Volume per atom and density of crystals of the WC type

Calculations with PBE+D3(BJ) in the unnamed code gave the volume per atom and density of 8 crystals of the WC type, which are listed in the table. The mean atomic mass in the table was not a result of the calculations but followed from the formula.

| crystal | volume per atom (Å³) | density (g/cm³) | mean atomic mass (u) |
|---|---|---|---|
| TiAl | 16.0 | 3.9 | 37.4 |
| CoO | 9.2 | 6.7 | 37.5 |
| TiS | 14.3 | 4.7 | 40.0 |
| MoP | 14.1 | 7.5 | 63.5 |
| CsLi | 56.2 | 2.1 | 69.9 |
| TaN | 10.7 | 15.1 | 97.5 |
| WC | 10.3 | 15.7 | 97.9 |
| YTe | 28.4 | 6.3 | 108.3 |

In most pairs of crystals, the one with the higher density had the smaller volume per atom. TaN and CoO did not fit this. The density of TaN was higher (15.1 g/cm³ against 6.7 g/cm³), but its volume per atom, 10.7 Å³, was larger than the 9.2 Å³ of CoO. Although the atoms of TaN take up more room than those of CoO, TaN has the higher density. This is because its mean atomic mass, 97.5 u, exceeds that of CoO, 37.5 u, by enough to outweigh the larger volume. Of all entries, CsLi had the largest volume per atom, at 56.2 Å³, and CoO the smallest, at 9.2 Å³.